Crystals of two elements, with calculated net spin moment per atom, degree of spin polarisation near the Fermi level and Fermi velocity

For 8 crystals of two elements, the net spin moment per atom, degree of spin polarisation near the Fermi level and Fermi velocity given here were computed at the AM05 level using SIESTA. All calculations start from structures relaxed with PBE. The mean atomic mass is not a calculated result but follows directly from the chemical formula.

```
crystal	structure	mean atomic mass (u)	net moment per atom (μB)	degree of spin polarisation (%)	mean Fermi velocity (×10⁵ m/s)
MnAu2	I4/mmm	149.6	1.349	8	7.854
MnGa	P4/mmm	62.3	1.276	32	4.868
FePd	P4/mmm	81.1	1.663	64	4.500
FePd	R-3m	81.1	1.625	70	3.613
FeNi2	I4/mmm	57.7	1.280	59	3.468
CoRh	R-3m	80.9	1.129	26	3.405
Ni3Pd	Cu3Au type	70.6	0.604	79	2.495
VPd3	Cu3Au type	92.6	0.318	89	2.200
```

Taken as a whole, the entries with a larger net spin moment per atom also show a higher Fermi velocity in most cases. A case that does not fit is the comparison of FePd (P4/mmm) (net spin moment per atom 1.663 μB, Fermi velocity 4.500 ×10⁵ m/s) with MnAu2 (net spin moment per atom 1.349 μB, Fermi velocity 7.854 ×10⁵ m/s), where the larger net spin moment per atom is accompanied by a lower Fermi velocity. A further exception is FePd (R-3m) compared with MnGa: the net spin moment per atom of FePd (R-3m) is larger (1.625 μB against 1.276 μB), yet its Fermi velocity is lower (3.613 ×10⁵ m/s against 4.868 ×10⁵ m/s).